For 8 crystals that contain zinc, we calculated the volume per atom and minimum direct gap with WC, using SIESTA 5.4.2. The results are collected in the table below.

```
crystal    structure  volume per atom (Å³)  minimum direct gap (eV)
CaZn3O4         Amm2                13.440                    1.321
ZnBeTeSe        P3m1                22.695                    1.392
CdZnS2           R3m                22.192                    1.408
ZnGeN2         I-42d                11.451                    1.637
Zn2AlInO5   P6_3/mmc                11.484                    1.705
ZnPtF6           R-3                12.266                    2.089
Sr2ZnWO6      P2_1/c                12.487                    3.209
Mg3ZnO4         Pmmm                 9.557                    3.430
```

Among these crystals, Mg3ZnO4 has the largest minimum direct gap, 3.430 eV, and CaZn3O4 the smallest, 1.321 eV. As a rule, though not without exceptions, the crystals with the larger volumes per atom show the smaller minimum direct gaps. An example that departs from the trend is Sr2ZnWO6. Its volume per atom of 12.487 Å³ lies above the 11.451 Å³ of ZnGeN2, yet its minimum direct gap is larger: 3.209 eV against 1.637 eV. The 4 crystals that contain oxygen have a mean minimum direct gap of 2.416 eV, the others one of 1.631 eV.